This table gives calculated values, not measured ones: the band gaps of 6 crystals that contain gallium, obtained with SCAN in GPAW. A relaxation with PBEsol precedes these calculations and supplies the crystal structures. We take the mean atomic mass from the formula, not from the calculations.

| crystal | structure | band gap (eV) | mean atomic mass (u) |
|---|---|---|---|
| ScAlGaInS6 | Cm | 1.8 | 44.88 |
| AlGaB2As4 | P-42m | 0.9 | 52.25 |
| Al4GaAs5 | Imm2 | 1.7 | 55.23 |
| Ga2InP3 | I-4m2 | 1.6 | 57.86 |
| Al2GaIn2As5 | C2 | 1.1 | 72.79 |
| Al3GaSb4 | P-43m | 0.6 | 79.71 |

A larger band gap tends to go with a lower mean atomic mass in this table. The tendency does not hold between Ga2InP3 and AlGaB2As4: the band gap is 1.6 eV for Ga2InP3 and 0.9 eV for AlGaB2As4, but the mean atomic mass is 57.86 u for Ga2InP3 and 52.25 u for AlGaB2As4, so Ga2InP3 has the higher mean atomic mass. For the 3 crystals that contain indium, the mean band gap comes to 1.5 eV. The remaining crystals average 1.1 eV. Al3GaSb4 marks the lower end of the band gap values with 0.6 eV, and ScAlGaInS6 the upper end with 1.8 eV.